## Maximum atomic spin moment, defect formation energy and maximum gap near the Fermi level of point defects in crystals that contain indium

The table below lists the maximum atomic spin moment, defect formation energy and maximum gap near the Fermi level of 6 point defects in crystals that contain indium. All values were calculated with PBEsol in VASP 6.6.1.

```
crystal    crystal structure                                                                     defect  max. spin moment of an atom (μB)  defect formation energy (eV)  max. gap near the Fermi level (eV)
Al2GaInN4                 Cm                                 Ga vacancy (site 1 of 2), cell of 31 atoms                               0.5                         7.405                               0.852
MgAlInO4                Imma                                               Mg vacancy, cell of 27 atoms                               0.4                         8.544                               2.254
GaInN2                Pmc2_1                                               In vacancy, cell of 31 atoms                               0.4                         6.137                               0.230
ScInN2                Pmc2_1                                               In vacancy, cell of 31 atoms                               0.4                         6.801                               1.254
YInN2                   R-3m                                                Y vacancy, cell of 27 atoms                               0.2                         8.625                               1.577
AlInCu2O4               C2/m  H interstitial, −0.5% biaxial strain in the (001) plane, cell of 33 atoms                               0.2                         0.687                               0.505
```

Among these crystals, the H interstitial in AlInCu2O4 had the lowest defect formation energy (0.687 eV) and the Y vacancy in YInN2 the highest (8.625 eV). Crystals with a larger maximum gap near the Fermi level generally also had a higher defect formation energy. This did not hold for the Mg vacancy in MgAlInO4 and the Y vacancy in YInN2. The maximum gap near the Fermi level of the Mg vacancy in MgAlInO4, 2.254 eV, exceeded that of the Y vacancy in YInN2, 1.577 eV, but the defect formation energy of the Mg vacancy in MgAlInO4 was lower, at 8.544 eV against 8.625 eV.

Only neutral defects were considered, and the pure elements served as the reservoir for exchanged atoms.